The table below lists the net spin moment per atom and band gap of 10 crystals that contain oxygen, all calculated with HSE06 in the unnamed plane-wave code. The structures themselves were not relaxed in these calculations. That step had been done earlier with r2SCAN.

| crystal | net moment per atom (μB) | band gap (eV) |
|---|---|---|
| SrLaFe2O5 (P4/mmm) | 1.00 | 0.0 |
| Ba2SrFe3O9 (P-3m1) | 0.80 | 0.0 |
| SrLuFe2O5 (P4/mmm) | 1.00 | 0.0 |
| Sr2FeO3 (Immm) | 0.67 | 1.6 |
| NbMnO4 (P2/c) | 0.67 | 1.6 |
| Ba3IrO6 (C2/m) | 0.30 | 1.7 |
| VO2 (Pbca) | 0.33 | 1.7 |
| TiVO4 (P2_12_12_1) | 0.17 | 2.2 |
| LaAl2RuO6 (R32) | 0.50 | 2.4 |
| TiNiO3 (R-3) | 0.40 | 3.9 |

Averaged over the 4 crystals that contain strontium, the band gap is 0.4 eV. Averaged over all the others, it is 2.2 eV. Crystals with a larger band gap tend to have a smaller net spin moment per atom, though not in every case. LaAl2RuO6 and Ba3IrO6 go against this trend. LaAl2RuO6 has the larger band gap (2.4 eV against 1.7 eV), yet its net spin moment per atom is larger, at 0.50 μB against 0.30 μB.